Table of density, formation energy and volume per atom for crystals that contain oxygen

The density, formation energy and volume per atom of 14 crystals that contain oxygen were calculated with r2SCAN. The program was VASP. The results are in the table.

```
crystal                    density (g/cm³)  formation energy (eV/atom)  volume per atom (Å³)
TiSiO4 (Cc)                            1.9                       -3.13                 20.52
TiSi2GeO8 (P3m1)                       2.2                       -2.70                 19.51
NaCrO2 (R-3m)                          4.4                       -2.30                 10.17
BaGeH2O4 (I-42d)                       4.5                       -1.99                 12.69
Ca3Ru2O7 (I4/mmm)                      4.9                       -2.21                 12.32
SnO2 (P3_121)                          5.0                       -1.47                 16.62
BaSr3Ni4O8 (Imm2)                      5.5                       -2.10                 14.38
Sn2OF2 (P4_2/nmc)                      5.6                       -1.98                 17.21
SrCaZrHfO6 (F-43m)                     5.9                       -3.59                 13.89
CsNbO3 (cubic perovskite)              6.5                       -2.52                 14.02
ZrHfV2O8 (P422)                        6.7                       -3.22                 10.34
CdCu2SnO4 (I4mm)                       6.9                       -0.86                 12.74
Cd4Sb2O (I4/mmm)                       7.3                       -0.25                 22.96
Th2ZrO6 (P-3m1)                        8.9                       -4.03                 13.45
```

Compare the volume per atom with the formation energy. No clear pattern appears. Of all the crystals, Cd4Sb2O has the largest volume per atom. It is 22.96 Å³. At the other end stands NaCrO2, with 10.17 Å³.